## Current results on distance to the site's neighbours and maximum gap near the Fermi level for point defects in crystals that contain zirconium

Below are the distance to the site's neighbours and maximum gap near the Fermi level for 11 point defects in crystals that contain zirconium. I obtained every value from r2SCAN+D3(BJ)-ATM calculations run in the unnamed code.

| crystal | crystal structure | defect | mean distance to neighbours (Å) | max. gap near the Fermi level (eV) |
|---|---|---|---|---|
| Zr3Hf3N4O6 | Cm | C-doped, cell of 32 atoms | 2.1830 | 1.949 |
| ZrSiO4 | I4_1/amd | B-doped, cell of 48 atoms | 1.4790 | 4.731 |
| ZrHf3Se3S5 | Cm | Sc-doped, cell of 24 atoms | 2.6096 | 0.640 |
| ZrSeS | C2/m | 25% N | 2.0589 | 0.897 |
| ZrTiSe2S2 | P3m1 | Br-doped, cell of 24 atoms | 2.7148 | 0.316 |
| Zr3Se4S2 | R3 | As-doped, cell of 36 atoms | 2.6468 | 0.670 |
| LiZrAlPd | F-43m | Mg-doped, cell of 32 atoms | 2.7921 | 0.546 |
| ZrHf2S6 | P-3m1 | Cl-doped, cell of 36 atoms | 2.6763 | 1.166 |
| ZrO2 | P2_1/c | Y-doped, cell of 24 atoms | 2.2741 | 4.335 |
| ZrGeTe4 | Cmc2_1 | Bi-doped, cell of 36 atoms | 3.0214 | 0.295 |
| BaZrO3 | cubic perovskite | P-doped, cell of 40 atoms | 2.4347 | 1.397 |

On the whole, a smaller maximum gap near the Fermi level is mostly found in the crystals whose distance to the site's neighbours is larger. The trend fails for Cl-doped ZrHf2S6 and Sc-doped ZrHf3Se3S5. Cl-doped ZrHf2S6 leads in distance to the site's neighbours, 2.6763 Å to 2.6096 Å, and yet its maximum gap near the Fermi level of 1.166 eV is larger than the 0.640 eV of Sc-doped ZrHf3Se3S5. The mean distance to the site's neighbours differs between the two groups, at 2.0927 Å for the 4 crystals that contain oxygen and 2.6457 Å for all others.